Calculations with SevenNet-l3i5 in SevenNet provide the volume per atom, minimum optical phonon frequency and maximum zone-centre phonon frequency without LO shift of 9 crystals that contain hafnium, which are set out in the table below.

| crystal | volume per atom (Å³) | min. optical phonon at Γ (cm⁻¹) | max. phonon at Γ, no LO shift (cm⁻¹) |
|---|---|---|---|
| HfNbF6 (Fm-3m) | 18.9 | 35 | 560.7 |
| Hf2Ti2CN (Cmmm) | 14.4 | 33 | 522.7 |
| LiZrHfBiO6 (I-4) | 13.5 | -262 | 793.3 |
| Hf5Nb3C8 (P4mm) | 12.1 | 59 | 658.5 |
| Hf3NbO8 (Amm2) | 11.3 | 62 | 673.6 |
| HfTi3O8 (C2/m) | 11.2 | -167 | 762.9 |
| HfTiN2F2 (P-4m2) | 11.0 | -143 | 595.3 |
| Hf2SiGeO8 (C2/m) | 10.8 | 81 | 778.5 |
| HfTiCr2N4 (P2/m) | 9.5 | -78 | 535.4 |

- Of all the crystals listed, HfNbF6 shows the largest volume per atom (18.9 Å³), while the smallest volume per atom belongs to HfTiCr2N4 (9.5 Å³).
- For the crystals considered here, knowing the volume per atom says little about the maximum zone-centre phonon frequency without LO shift, as no consistent relation between them can be seen.
- A close match in volume per atom does not guarantee a similar maximum zone-centre phonon frequency without LO shift: HfTi3O8 and HfTiN2F2, with 11.2 Å³ and 11.0 Å³, have a maximum zone-centre phonon frequency without LO shift of 762.9 cm⁻¹ and 595.3 cm⁻¹ respectively.

In the table of phonon frequencies, a negative entry denotes an imaginary frequency, which shows that the structure is not stable in the form considered here. The calculations do not indicate whether every crystal listed here can be made, and some of them are so far known only on paper.